**Calculated values of band gap, formation energy and effective hole mass for crystals of three elements**

The table lists the band gap, formation energy and effective hole mass of 8 crystals of three elements, calculated with PBE in GPAW. No calculation was needed for the mean atomic mass, which followed from the formula.

```
crystal   structure  band gap (eV)  mean atomic mass (u)  formation energy (eV/atom)  hole mass (mₑ)
Sc3TaO7        Cmmm            2.7                    39                     -3.1449            0.73
Ca3Br4F2     I4/mmm            4.1                    53                     -2.5897            2.03
KAsO2          R-3m            0.5                    37                     -1.0148            2.12
Rb4SeS4       P-43m            1.5                    61                     -0.6867            6.91
Al2GaAs3     Cmc2_1            1.2                    58                     -0.4298            0.21
InPS3          Immm            1.5                    48                     -0.2538            0.95
TiSi3C4        P3m1            1.0                    23                     -0.1600            0.72
Si4Ge5Sn         Cm            0.3                    59                      0.0537            0.09
```

The formation energy mostly fell as the band gap rose across the table. InPS3 and KAsO2 went against this tendency. InPS3 had the larger band gap (1.5 eV against 0.5 eV), yet its formation energy (-0.2538 eV/atom) was higher than that of KAsO2 (-1.0148 eV/atom). Ca3Br4F2 had the largest band gap, at 4.1 eV, and Si4Ge5Sn the smallest, at 0.3 eV.